### Crystals that contain thallium: mean nearest-neighbour distance, band gap and density

For 15 crystals that contain thallium, the mean nearest-neighbour distance, band gap and density were calculated with PBE using VASP. The results are collected in the following table. The mean atomic mass is obtained from the formula of each compound and is therefore not an outcome of the calculations. Band gaps calculated with PBE are usually smaller than measured ones.

| crystal | structure | mean nearest-neighbour distance (Å) | band gap (eV) | density (g/cm³) | mean atomic mass (u) |
|---|---|---|---|---|---|
| TlClO4 | F-43m | 1.768 | 4.557 | 4.279 | 51 |
| ZnTl2ICl3 | P2_1 | 2.603 | 3.578 | 4.726 | 101 |
| Cs2TlBiF6 | Fm-3m | 2.571 | 3.114 | 5.344 | 79 |
| CsKTl2F6 | F-43m | 2.491 | 1.952 | 5.121 | 69 |
| Tl3AsSe3 | R3m | 2.758 | 0.900 | 6.976 | 132 |
| ZnTl2SnS4 | C2/m | 2.688 | 0.771 | 6.181 | 90 |
| Tl3SbTe3 | R3m | 3.068 | 0.580 | 7.014 | 160 |
| TlAg3Se2 | C2/m | 2.768 | 0.343 | 7.703 | 114 |
| NbTlC2 | P6_3mc | 2.089 | 0.265 | 8.011 | 80 |
| TlBiSe2 | R-3m | 3.068 | 0.245 | 7.703 | 143 |
| CsTlIBr2 | P4/mmm | 3.241 | 0.000 | 4.757 | 125 |
| NbTlSi2 | P6_3mc | 2.603 | 0.000 | 7.201 | 88 |
| TlCuPb2O5 | P4/mmm | 2.194 | 0.000 | 9.766 | 85 |
| InTl4AgH8 | Cmmm | 2.066 | 0.000 | 6.476 | 75 |
| Na4Tl3Hg | P-4m2 | 3.266 | 0.000 | 6.884 | 113 |

Ordering the crystals by mean nearest-neighbour distance shows that the mean atomic mass mostly follows. Those with a larger mean nearest-neighbour distance usually have a higher mean atomic mass. The trend does not hold for all pairs. The mean nearest-neighbour distance of Na4Tl3Hg is larger than that of Tl3AsSe3 (3.266 Å against 2.758 Å), but its mean atomic mass is lower (113 u against 132 u). Of all crystals listed, Na4Tl3Hg shows the largest mean nearest-neighbour distance (3.266 Å). At the other end of the range stands TlClO4, with 1.768 Å.